Calculated density of states near the Fermi level and formation energy for crystals that contain platinum

Here are 14 crystals that contain platinum with their density of states near the Fermi level and formation energy. The values come from PBE calculations run in GPAW 26.7.0. Mean atomic mass comes from the formula alone, not from the calculations.

```
crystal             DOS within 0.2 eV of the Fermi level (states/eV per atom)  formation energy (eV/atom)  mean atomic mass (u)
Y2ZnPt (P4/mmm)                                                         0.598                     -0.7918                109.57
Pt3IrSi4 (I4mm)                                                         0.161                     -0.5896                111.22
Li2Ga4PtRh (R-3m)                                                       0.333                     -0.5846                 73.85
Al4CuPtIr2 (Pm)                                                         0.455                     -0.5028                 93.87
CoNiPt2Si2 (R3m)                                                        0.350                     -0.4803                 93.99
Ga4Ni3Pt (R3)                                                           0.324                     -0.4640                 81.26
NiPtSn2 (P-3m1)                                                         0.455                     -0.4277                122.80
Al2Cu3Pt3 (R-3m)                                                        0.319                     -0.4040                103.73
Zn3Pt4Ge3 (P2/m)                                                        0.276                     -0.3898                119.43
Ga2Hg3Pt3 (Pm)                                                          0.371                     -0.2003                165.81
In2PtBi2 (C2/c)                                                         0.453                     -0.1922                168.54
Pt2RuMo3Si3 (P3m1)                                                      0.379                     -0.1270                 95.93
Cu5Pt (Pmmm)                                                            0.338                     -0.0601                 85.47
Ga3Pt3BC (Amm2)                                                         0.439                      0.3440                102.15
```

- Within this table, knowing the density of states near the Fermi level doesn't help much in guessing the mean atomic mass.
- NiPtSn2 and In2PtBi2 are close in density of states near the Fermi level, 0.455 states/eV per atom against 0.453 states/eV per atom. In mean atomic mass they sit well apart, 122.80 u against 168.54 u.
- The highest density of states near the Fermi level belongs to Y2ZnPt (0.598 states/eV per atom), the lowest to Pt3IrSi4 (0.161 states/eV per atom).